**Crystals of space group P6_3/mmc and their volume per atom and formation energy**

The table holds 9 crystals of space group P6_3/mmc. It lists their volume per atom and formation energy. VASP was used to compute these with PBEsol. The mean atomic mass is not a calculated result. It follows from the formula.

```json
[
  {"crystal": "CuHg3", "volume per atom (Å³)": 19.22, "mean atomic mass (u)": 166.33, "formation energy (eV/atom)": 0.1475},
  {"crystal": "Zr4AlN3", "volume per atom (Å³)": 13.93, "mean atomic mass (u)": 54.24, "formation energy (eV/atom)": -1.6115},
  {"crystal": "LiTlFe2", "volume per atom (Å³)": 14.90, "mean atomic mass (u)": 80.75, "formation energy (eV/atom)": 0.4340},
  {"crystal": "AlMo4C3", "volume per atom (Å³)": 11.88, "mean atomic mass (u)": 55.85, "formation energy (eV/atom)": -0.0660},
  {"crystal": "Ti3Bi", "volume per atom (Å³)": 17.99, "mean atomic mass (u)": 88.15, "formation energy (eV/atom)": -0.1552},
  {"crystal": "Zr3Al3C5", "volume per atom (Å³)": 12.03, "mean atomic mass (u)": 37.70, "formation energy (eV/atom)": -0.6074},
  {"crystal": "Mg3Al", "volume per atom (Å³)": 20.55, "mean atomic mass (u)": 24.97, "formation energy (eV/atom)": 0.0088},
  {"crystal": "Ti4SiN3", "volume per atom (Å³)": 10.70, "mean atomic mass (u)": 32.70, "formation energy (eV/atom)": -1.6714},
  {"crystal": "CaRuO3", "volume per atom (Å³)": 11.73, "mean atomic mass (u)": 37.83, "formation energy (eV/atom)": -1.8098}
]
```

- The largest volume per atom belongs to Mg3Al, with 20.55 Å³. The smallest belongs to Ti4SiN3, with 10.70 Å³.
- The volume per atom mostly grows with the formation energy. A few crystals may break this pattern.
- An exception: LiTlFe2 has a formation energy of 0.4340 eV/atom, above the 0.0088 eV/atom of Mg3Al. Its volume per atom, 14.90 Å³, is smaller than the 20.55 Å³ of Mg3Al.
- Compare also AlMo4C3 with Zr4AlN3. The formation energy is higher for AlMo4C3, at -0.0660 eV/atom against -1.6115 eV/atom. The volume per atom does not follow. For AlMo4C3 it is 11.88 Å³, and for Zr4AlN3 it is 13.93 Å³, so it is smaller for AlMo4C3.